The table brings together 12 crystals of space group R-3m and their transverse speed of sound, elastic constant C12 and Young's modulus, every figure the result of a calculation with MACE-MPA-0, run in MACE 0.3.16.

```
crystal     transverse speed of sound (km/s)  C12 (GPa)  Young's modulus (GPa)
Mg6SnO7                                 3.77       87.0                 157.83
Co2Ni3O5                                4.06      117.9                 263.29
Cd6Sb3As                                0.94       29.8                  15.20
LiCuO2                                  3.22      102.2                 129.87
Cu3AuO2                                 0.75       82.3                  13.40
Mn2CdFe4Pb                              1.68       84.7                  73.30
Zn2Al3GaO8                              4.32      121.3                 233.10
Si5CN8                                  6.62      153.9                 420.30
Nb2NiRuSi2                              2.43      103.8                 111.52
Ta2Al3Cu                                3.30      113.2                 256.89
HfSn3Te8                                1.31       15.8                  27.47
Hf2BC                                   3.23      114.1                 308.52
```

For elastic constant C12, Si5CN8 sits at the upper end of the table with 153.9 GPa and HfSn3Te8 at the lower end with 15.8 GPa. Where the Young's modulus is higher, the elastic constant C12 is usually higher as well. One pair that breaks the pattern is Mg6SnO7 and Nb2NiRuSi2. Although Mg6SnO7 has a higher Young's modulus (157.83 GPa, compared with 111.52 GPa for Nb2NiRuSi2), its elastic constant C12 is lower (87.0 GPa, compared with 103.8 GPa).